Values for formation energy, mean nearest-neighbour distance and lattice parameter c of 10 crystals of space group P6_322 that contain nitrogen come from PET-OMat-S calculations run in UPET. The mean atomic mass needs no calculation, just the formula.

| crystal | formation energy (eV/atom) | mean nearest-neighbour distance (Å) | mean atomic mass (u) | c (Å) |
|---|---|---|---|---|
| Zr3C2N | -1.077 | 2.33 | 51.95 | 5.446 |
| ZrMo2N3 | -0.788 | 2.21 | 54.19 | 5.789 |
| Zr3N | -0.989 | 2.27 | 71.92 | 5.267 |
| Mo3N | -0.253 | 2.09 | 75.46 | 4.731 |
| Ti3N | -1.013 | 2.08 | 39.40 | 4.827 |
| Fe3N | -0.090 | 1.91 | 45.39 | 4.315 |
| Co3N | 0.051 | 1.87 | 47.70 | 4.331 |
| Ni3N | 0.013 | 1.88 | 47.52 | 4.287 |
| Pt3N | 0.676 | 2.13 | 149.81 | 4.695 |
| W3N | -0.061 | 2.11 | 141.38 | 4.700 |

The mean nearest-neighbour distance ranges from 1.87 Å for Co3N to 2.33 Å for Zr3C2N. The lattice parameter c and the mean nearest-neighbour distance tend to move together: larger lattice parameter c, larger mean nearest-neighbour distance. Ti3N and Pt3N go against this: Ti3N has the larger lattice parameter c (4.827 Å vs 4.695 Å), yet its mean nearest-neighbour distance is smaller (2.08 Å vs 2.13 Å).